### Crystals that contain sulfur: minimum direct gaps

Below are the minimum direct gaps of 13 crystals that contain sulfur. The values come from LDA calculations done in GPAW 26.7.0, not from measurement. The crystal structures were relaxed beforehand with PBEsol, a different method from the one used for these values. The mean atomic mass is not a result of the calculations. It follows directly from the formula.

```json
[
  {"crystal": "BeS", "structure": "rock salt", "mean atomic mass (u)": 20.5, "minimum direct gap (eV)": 4.163},
  {"crystal": "BeS", "structure": "wurtzite", "mean atomic mass (u)": 20.5, "minimum direct gap (eV)": 5.387},
  {"crystal": "ZnS", "structure": "wurtzite", "mean atomic mass (u)": 48.7, "minimum direct gap (eV)": 2.033},
  {"crystal": "CuAsS2", "structure": "R3m", "mean atomic mass (u)": 50.6, "minimum direct gap (eV)": 0.963},
  {"crystal": "Ga2CdS4", "structure": "I-4", "mean atomic mass (u)": 54.3, "minimum direct gap (eV)": 2.065},
  {"crystal": "Cu3TeS3Cl", "structure": "R3m", "mean atomic mass (u)": 56.2, "minimum direct gap (eV)": 0.861},
  {"crystal": "Zn3SeS2", "structure": "P3m1", "mean atomic mass (u)": 56.5, "minimum direct gap (eV)": 1.387},
  {"crystal": "Zn3HgS4", "structure": "P3m1", "mean atomic mass (u)": 65.6, "minimum direct gap (eV)": 0.700},
  {"crystal": "BaCu2S2", "structure": "I4/mmm", "mean atomic mass (u)": 65.7, "minimum direct gap (eV)": 0.291},
  {"crystal": "ZnCd5SeS5", "structure": "P3m1", "mean atomic mass (u)": 72.2, "minimum direct gap (eV)": 0.565},
  {"crystal": "SnS", "structure": "Pnma", "mean atomic mass (u)": 75.4, "minimum direct gap (eV)": 0.779},
  {"crystal": "ZnHgSeS", "structure": "P3m1", "mean atomic mass (u)": 94.3, "minimum direct gap (eV)": 0.147},
  {"crystal": "LaInTeS", "structure": "R3m", "mean atomic mass (u)": 103.3, "minimum direct gap (eV)": 1.492}
]
```

In most cases, the crystal with the larger minimum direct gap has the lower mean atomic mass. Against the tendency, the mean atomic mass of LaInTeS is higher than that of Zn3HgS4 (103.3 u against 65.6 u), even though LaInTeS has the larger minimum direct gap (1.492 eV against 0.700 eV). The largest minimum direct gap belongs to BeS (wurtzite), at 5.387 eV. The smallest belongs to ZnHgSeS, at 0.147 eV.